**Computed density and mean nearest-neighbour distance of crystals of space group Fm-3m**

We ran MACE-MPA-0 calculations in MACE 0.3.16 on 11 crystals of space group Fm-3m, and the table shows the resulting density and mean nearest-neighbour distance. The mean atomic mass in the table was not calculated but simply worked out from each formula.

```
crystal	density (g/cm³)	mean atomic mass (u)	mean nearest-neighbour distance (Å)
K3BiCl6	2.4	53.9	3.00
KZr2AlO6	3.9	34.5	2.27
SrCaZr2O6	4.6	40.6	2.26
CaLaAl2O6	5.0	32.9	2.05
KTl2MoF6	5.5	65.8	2.39
Ba2MgMoO6	5.9	49.1	2.17
Cr6Cu2CN	7.1	46.5	2.05
Ba2YbRuO6	7.3	64.5	2.18
Fe3Co	8.0	56.6	2.48
ScPb2BiO6	8.7	76.4	2.26
Pt7Sb	18.9	185.9	2.85
```

Looking at the density, the values span from 2.4 g/cm³ for K3BiCl6 to 18.9 g/cm³ for Pt7Sb. Sorting the table by mean atomic mass shows the density mostly rising with it, so crystals with a higher mean atomic mass usually have a higher density.

One exception to this is K3BiCl6, which has a higher mean atomic mass than CaLaAl2O6 (53.9 u against 32.9 u), yet its density of 2.4 g/cm³ is lower than the 5.0 g/cm³ of CaLaAl2O6. K3BiCl6 ends up less dense than CaLaAl2O6 even though its atoms are heavier. The explanation lies in the volume per atom, 36.61 Å³ for K3BiCl6 against 10.91 Å³ for CaLaAl2O6, because density is the mean atomic mass divided by that volume. A further exception is found in KTl2MoF6 and Cr6Cu2CN, where KTl2MoF6 has the higher mean atomic mass of the two (65.8 u versus 46.5 u) while its density (5.5 g/cm³) is lower than that of Cr6Cu2CN (7.1 g/cm³). The atoms of KTl2MoF6 weigh more on average than those of Cr6Cu2CN, yet KTl2MoF6 is less dense. This is because each atom occupies 19.99 Å³, against 10.91 Å³ in Cr6Cu2CN, and density is mean atomic mass over volume per atom. If we separate out the 3 crystals that contain potassium, their mean density is 3.9 g/cm³, against 8.2 g/cm³ for the remainder of the table.